Crystals that contain oxygen and their volume per atom and band gap

The table below lists the volume per atom and band gap of 15 crystals that contain oxygen, calculated with r2SCAN in the unnamed code. The mean atomic mass is not a result of the calculations but follows directly from the formula.

| crystal | structure | mean atomic mass (u) | volume per atom (Å³) | band gap (eV) |
|---|---|---|---|---|
| La5LuO9 | Cm | 67.6 | 15.91 | 4.27 |
| La3LuO6 | Cm | 68.8 | 15.57 | 4.29 |
| Ba2ZrNbO6 | P4/mmm | 55.5 | 14.33 | 0.00 |
| HfSnO4 | C2/m | 60.2 | 13.86 | 4.07 |
| NaHf2BiO6 | R3 | 68.5 | 13.40 | 3.72 |
| La2Y2Al2O9 | P3m1 | 43.6 | 13.05 | 2.48 |
| CaZn5O6 | P3m1 | 38.6 | 12.64 | 1.28 |
| KTaO2 | P6_3/mmc | 63.0 | 12.53 | 1.53 |
| Ba2CaTi3O9 | P-3m1 | 40.2 | 12.32 | 2.20 |
| LuInSi2O7 | C2 | 41.6 | 12.25 | 4.23 |
| YGaIn2O6 | R3 | 48.4 | 12.24 | 2.83 |
| La2TiZnO6 | Fm-3m | 48.7 | 12.14 | 2.88 |
| Hf3GeO8 | P4/mmm | 61.3 | 10.41 | 0.56 |
| ZrSiO4 | P4/mmm | 30.6 | 9.49 | 0.43 |
| Mg2TiGeO6 | C2/m | 26.5 | 9.41 | 2.68 |

In general, a larger volume per atom goes with a higher mean atomic mass in this table, though not in every case. This does not hold for CaZn5O6 and Hf3GeO8. The volume per atom of CaZn5O6 is larger (12.64 Å³ against 10.41 Å³), while its mean atomic mass is lower (38.6 u against 61.3 u).

Not all of these crystals need to be makeable, and calculations of this kind do not settle the question. Some exist only on paper.